# Calculated values: effective hole mass, effective electron mass and band gap of crystals that contain indium

For 7 crystals that contain indium, the effective hole mass, effective electron mass and band gap given below were calculated with BLYP using SIESTA. Before these calculations, the structures had been relaxed using PBEsol. Unlike the other columns, the mean atomic mass derives from the formula rather than from the calculations.

```
crystal     structure  mean atomic mass (u)  hole mass (mₑ)  electron mass (mₑ)  band gap (eV)
Sc2GaInO6       P-6m2                    37             1.2               0.408            2.4
Y2GaInO6        P-6m2                    46             1.2               0.392            2.4
ScAlInN3         P3m1                    38             0.8               0.293            1.3
YSc3In3N7         R3m                    48             0.4               0.497            0.9
Ga3InAs2P2       Pmm2                    67             0.1               0.052            0.7
AlInBN3          P3m1                    32             0.6               0.288            0.5
Sc3Ga2InN6         Cm                    39             0.6               0.458            1.4
```

- Where the effective hole mass is larger, the band gap is usually larger too.
- One departure from the trend concerns AlInBN3 and YSc3In3N7. The effective hole mass is 0.6 mₑ for AlInBN3 and 0.4 mₑ for YSc3In3N7, while the band gap is 0.5 eV and 0.9 eV respectively, so the band gap of AlInBN3 is smaller.
- A mean band gap of 1.7 eV applies to the 4 crystals that contain gallium, while the rest average 0.9 eV.